**Density of states near the Fermi level and work function for films with (10-10) faces**

Each of the 13 films with (10-10) faces below appears with its density of states near the Fermi level and work function, computed with r2SCAN in the unnamed plane-wave code. With PBEsol, the crystal structures had been relaxed prior to the calculations reported here.

```
crystal             crystal structure                     film  DOS within 0.2 eV of the Fermi level (states/eV per atom)  work function (eV)
IrRu(10-10)                     P-3m1                    9.4 Å                                                        1.2                5.17
Os(10-10)                         hcp                   11.8 Å                                                        0.8                5.16
PtTeSe(10-10)                   P-3m1                    6.8 Å                                                        0.1                5.06
Zn3Ga3CuAu2(10-10)                  –  12 Å, Cu at the surface                                                        0.4                4.61
CuAu5Sn6(10-10)                 P-3m1                   11.2 Å                                                        0.5                4.46
TaNbC2(10-10)                    R-3m                    4.5 Å                                                        0.4                4.44
TiGaNi(10-10)                   P-62m                   11.6 Å                                                        0.8                4.31
Zr2CN(10-10)                     R-3m                    4.7 Å                                                        0.5                4.15
HfRe2(10-10)                 P6_3/mmc                   13.6 Å                                                        0.7                4.07
ZrReSi(10-10)                   P-62m                    6.0 Å                                                        0.6                4.01
TiSe(10-10)                 NiAs type                   11.6 Å                                                        0.8                3.87
Nb2N(10-10)                     P-31m                   13.7 Å                                                        0.6                3.86
Li6ZnAg(10-10)                   R-3m                    6.5 Å                                                        0.4                2.85
```

For work function, the extremes are IrRu(10-10) with 5.17 eV and Li6ZnAg(10-10) with 2.85 eV. In this set of crystals, the density of states near the Fermi level does not follow the work function in any clear way.